Electronic permittivity, elastic constant C33, mean nearest-neighbour distance and formation energy across crystals that contain beryllium

The numbers below are calculated, not measured. They give electronic permittivity, elastic constant C33, mean nearest-neighbour distance and formation energy for 10 crystals that contain beryllium, from PBEsol runs in VASP.

| crystal | electronic relative permittivity | C33 (GPa) | mean nearest-neighbour distance (Å) | formation energy (eV/atom) |
|---|---|---|---|---|
| MgBeO2 (P3m1) | 3.128 | 300.03 | 1.718 | -2.588 |
| BeAl2SiN4 (I-42m) | 4.621 | 337.16 | 1.797 | -1.399 |
| ZnBe3SeS3 (R3m) | 5.840 | 187.99 | 2.147 | -0.897 |
| Zn2Be2SeS3 (P3m1) | 5.897 | 173.25 | 2.204 | -0.848 |
| Be3Cd3SeS5 (P3m1) | 6.088 | 160.47 | 2.231 | -0.700 |
| Zn2BeCd3S6 (P3m1) | 6.114 | 141.64 | 2.334 | -0.684 |
| Be2AlCuS4 (I-42m) | 6.123 | 145.48 | 2.155 | -0.945 |
| BeCdSeS (R3m) | 6.325 | 144.03 | 2.229 | -0.677 |
| MgZnBeTe3 (P3m1) | 7.382 | 94.16 | 2.557 | -0.466 |
| MgZn2BeTe4 (P3m1) | 7.618 | 99.63 | 2.578 | -0.443 |

The electronic permittivity ranges from 3.128 for MgBeO2 to 7.618 for MgZn2BeTe4. If you sort by electronic permittivity, the elastic constant C33 mostly drops as you go. A higher electronic permittivity tends to mean a lower elastic constant C33. BeAl2SiN4 and MgBeO2 go against this. BeAl2SiN4 has the higher electronic permittivity of the two (4.621 against 3.128), but its elastic constant C33 is higher: 337.16 GPa against 300.03 GPa.